The following table summarises the density of states near the Fermi level and bulk modulus of 9 crystals that contain hafnium, each calculated with PBE+D3(BJ) as implemented in VASP.

```
crystal,structure,DOS within 0.2 eV of the Fermi level (states/eV per atom),bulk modulus (GPa)
HfTe2,CdI2 type,0.30,32.5
HfSiTe,P4/nmm,0.17,58.4
HfTe2,P6_3mc,0.31,30.1
HfTiSe3S,P3m1,0.16,38.2
HfNbS4,P2/m,0.39,46.2
HfTaSe3S,P3m1,0.42,41.0
HfSnTe4,P-3m1,0.35,31.1
HfPtSe3S,P3m1,0.11,41.3
HfTaSe4,P2/m,0.35,42.8
```

In this table, the bulk modulus and the density of states near the Fermi level show no clear relation to each other. The highest density of states near the Fermi level in the table belongs to HfTaSe3S, with 0.42 states/eV per atom, and the lowest density of states near the Fermi level to HfPtSe3S, with 0.11 states/eV per atom. Although the bulk modulus of HfTaSe3S (41.0 GPa) is close to that of HfPtSe3S (41.3 GPa), the two differ clearly in density of states near the Fermi level, with 0.42 states/eV per atom and 0.11 states/eV per atom.